### Net spin moments per atom across crystals of two elements

We calculated net spin moments per atom for 14 crystals of two elements with WC, using GPAW. The table gives the results. The calculations use structures relaxed with PBEsol. The mean atomic mass is not a calculated result but follows from the formula.

```
crystal,structure,net moment per atom (μB),mean atomic mass (u)
MnF2,rutile,1.667,31.0
MnO,R-3m,0.000,35.5
MnS,NiAs type,0.000,43.5
Mn2P,P-62m,1.091,46.9
Fe2P,P-62m,0.913,47.6
Fe3Ni,Fm-3m,2.082,56.6
FeCo2,P-6m2,1.270,57.9
FeNi3,Fm-3m,1.081,58.0
FeGe,P6/mmm,0.630,64.2
ZrV,CsCl type,0.952,71.1
CoRh,R-3m,1.013,80.9
HfFe2,P6_3/mmc,0.941,96.7
Fe3Te4,C2/m,0.509,96.8
MnPt7,Cmmm,0.522,177.6
```

The net spin moment per atom varies without clear regard to the mean atomic mass.